Listed here are 17 crystals that contain oxygen with their band gaps. The values come from calculations with LDA, run in VASP 6.6.1. The crystal structures had been relaxed with HSE06 before these calculations. Being fixed by the formula, the mean atomic mass is listed for reference and was not calculated.

```
crystal             mean atomic mass (u)  band gap (eV)
Ta2O5 (C2/c)                          63           3.07
ZrGe2O6 (P-31m)                       37           3.48
HfO2 (P2_1/c)                         70           3.90
Nb6PbO16 (Amm2)                       44           1.64
CaSnO3 (R-3)                          41           3.13
Cd4SiGeO8 (P2/m)                      48           0.83
SrW2O6 (C2/m)                         61           1.31
SrTa2O6 (P-31m)                       61           4.34
MnSnO3 (R-3)                          44           0.00
Bi2SO2 (Pnnm)                         96           0.80
ScTaPb2O6 (P2_1/c)                    74           2.46
ZrSnO4 (C2/m)                         46           3.37
SiGeO4 (P2_1)                         27           3.85
BiVO4 (I4_1/amd)                      54           2.59
NbBiO4 (I4_1/a)                       61           2.90
GaBiTeO6 (P312)                       56           2.36
TaBiO4 (I4_1/amd)                     76           2.77
```

Of the crystals listed, SrTa2O6 has the largest band gap, 4.34 eV, and MnSnO3 the smallest, 0.00 eV. The band gap gives little guide to the mean atomic mass here. Close in band gap at 3.90 eV and 3.85 eV, HfO2 and SiGeO4 stand well apart in mean atomic mass, at 70 u and 27 u. With LDA, calculated band gaps usually come out smaller than measured values.